For 16 crystals that contain manganese, the table gives net spin moments per atom as calculated with PBE in FLEUR. All structures come from an earlier relaxation with PBEsol, a different method. Unlike the other columns, the mean atomic mass comes from the formula, not from the calculations.

| crystal | structure | mean atomic mass (u) | net moment per atom (μB) |
|---|---|---|---|
| MnCoNi3Pt3 | Pmm2 | 109 | 1.058 |
| MnFePdPt | P4mm | 103 | 0.000 |
| MnSn2 | I4/mcm | 97 | 0.690 |
| MnFe2Ni6Pt3 | Pmm2 | 92 | 1.207 |
| MnTe | Cmcm | 91 | 0.000 |
| MnFe6Pt | P4/mmm | 73 | 1.967 |
| MnFeNi9Pt | P4mm | 70 | 0.968 |
| ZrMnCu2 | P4mm | 68 | 0.815 |
| MnFeAs | P4/nmm | 62 | 0.000 |
| MnFeCo3Ni3 | P4mm | 58 | 1.359 |
| MnFe2Ni9 | P4/mmm | 58 | 1.193 |
| Mn3Ga2Co6Si | I4/mmm | 57 | 1.086 |
| MnSi | P2_13 | 42 | 0.472 |
| MnCuO2 | C2/m | 38 | 0.999 |
| MnCoB2 | Pmc2_1 | 34 | 0.486 |
| MnF2 | rutile | 31 | 0.000 |

For MnFe2Ni6Pt3 and MnFe2Ni9, similar values of net spin moment per atom, 1.207 μB and 1.193 μB, come with distinct values of mean atomic mass, 92 u and 58 u. In this table the net spin moment per atom and the mean atomic mass show no clear relation. Taking the 5 crystals that contain nickel as one group, their mean net spin moment per atom is 1.157 μB, against 0.592 μB for the rest.